The table below collects the minimum direct gaps for 8 crystals of three elements, computed with r2SCAN+rVV10 in VASP. One thing to keep in mind is that the structures were relaxed beforehand with a different method, PBE+D3(BJ). One column doesn't come from the calculations at all. The mean atomic mass follows directly from each formula.

```
crystal,mean atomic mass (u),minimum direct gap (eV)
HfTiCl8 (P2),51.0,2.70
GePbP2 (R3m),85.4,0.67
Mo2SeS3 (P3m1),61.2,1.44
TiSO (P-4m2),32.0,1.22
HfGeTe4 (Cmc2_1),126.9,0.38
Mo2TeSe3 (Pmn2_1),92.7,0.94
MgPbO2 (P4mm),65.9,2.57
Ga8TeSe7 (P3m1),77.4,0.93
```

Of all the crystals here, HfTiCl8 gives the largest minimum direct gap, 2.70 eV, and HfGeTe4 the smallest minimum direct gap, 0.38 eV. Broadly, crystals with a larger minimum direct gap have a lower mean atomic mass, though not every pair follows this.

Not every pair fits. With 2.57 eV, MgPbO2 has a larger minimum direct gap than TiSO (1.22 eV), and still its mean atomic mass of 65.9 u is higher than that of TiSO, 32.0 u. Here's one grouping: 3 crystals that contain tellurium, with a mean minimum direct gap of 0.75 eV, and the others, with a mean of 1.72 eV.